Here are the calculated mean nearest-neighbour distance, density and formation energy for 6 crystals of space group Cmcm, obtained with SevenNet-l3i5 in SevenNet. The mean atomic mass column comes from the formula, not from the calculations.

| crystal | mean nearest-neighbour distance (Å) | density (g/cm³) | mean atomic mass (u) | formation energy (eV/atom) |
|---|---|---|---|---|
| YAlGa | 2.8277 | 4.9 | 61.87 | -0.5758 |
| ZrSi2 | 2.5867 | 4.8 | 49.13 | -0.6490 |
| BaFe2S3 | 2.3484 | 4.7 | 57.53 | -1.0272 |
| CaSn2O5 | 2.0835 | 5.0 | 44.69 | -1.9670 |
| Ta3N5 | 2.0081 | 9.8 | 76.61 | -1.0951 |
| CdAl2O4 | 1.9720 | 5.6 | 32.91 | -2.3368 |

The density is highest for Ta3N5 (9.8 g/cm³) and lowest for BaFe2S3 (4.7 g/cm³). On the whole, the mean nearest-neighbour distance is smaller where the density is higher. An exception is YAlGa: its density is higher than that of BaFe2S3 (4.9 g/cm³ against 4.7 g/cm³), yet its mean nearest-neighbour distance is larger (2.8277 Å against 2.3484 Å).